# Table of maximum atomic spin moment and maximum gap near the Fermi level for point defects in crystals that contain chlorine

The maximum atomic spin moment and maximum gap near the Fermi level in this table come from HSE06 calculations in VASP 6.6.1 and cover 10 point defects in crystals that contain chlorine. I used structures that had already been relaxed with PBEsol.

\begin{tabular}{lrrrr}
\hline
crystal & crystal structure & defect & max. spin moment of an atom (μB) & max. gap near the Fermi level (eV) \\
\hline
Cs4ZnCl6 & Im-3m & S-doped, cell of 33 atoms & 0.515 & 2.5 \\
La2Br3Cl3 & Pm & 16.7\% Se & 0.509 & 2.7 \\
LiCl & Immm & S-doped, +1.5\% biaxial strain in the (110) plane, cell of 54 atoms & 0.491 & 4.9 \\
PbCl2 & – & 4.17\% Te, sheet & 0.415 & 2.4 \\
CsLi2Cl3 & Cmcm & Cd-doped, cell of 24 atoms & 0.299 & 3.6 \\
ScTeCl & – & 14.3\% Si, sheet & 0.240 & 1.6 \\
Sr2SbCl & P3m1 & Sr vacancy (6-fold site), cell of 35 atoms & 0.227 & 1.3 \\
Ca2AsCl & P3m1 & Cu-doped, +1.5\% biaxial strain in the (0001) plane, cell of 36 atoms & 0.186 & 1.8 \\
Cs2SnI3Cl3 & R3m & Cs vacancy (site 1 of 2), cell of 35 atoms & 0.071 & 1.5 \\
CsTlICl & P4mm & I vacancy, cell of 31 atoms & 0.043 & 2.1 \\
\hline
\end{tabular}

Sorting by maximum gap near the Fermi level puts the crystals roughly, but not exactly, in order of rising maximum atomic spin moment. One case against the trend: for the I vacancy in CsTlICl the maximum gap near the Fermi level is 2.1 eV and the maximum atomic spin moment is 0.043 μB, for the Sr vacancy in Sr2SbCl the maximum gap near the Fermi level is 1.3 eV and the maximum atomic spin moment is 0.227 μB. The larger maximum gap near the Fermi level here comes with the smaller maximum atomic spin moment. The largest maximum gap near the Fermi level in the table belongs to S-doped LiCl (4.9 eV), the smallest to the Sr vacancy in Sr2SbCl (1.3 eV).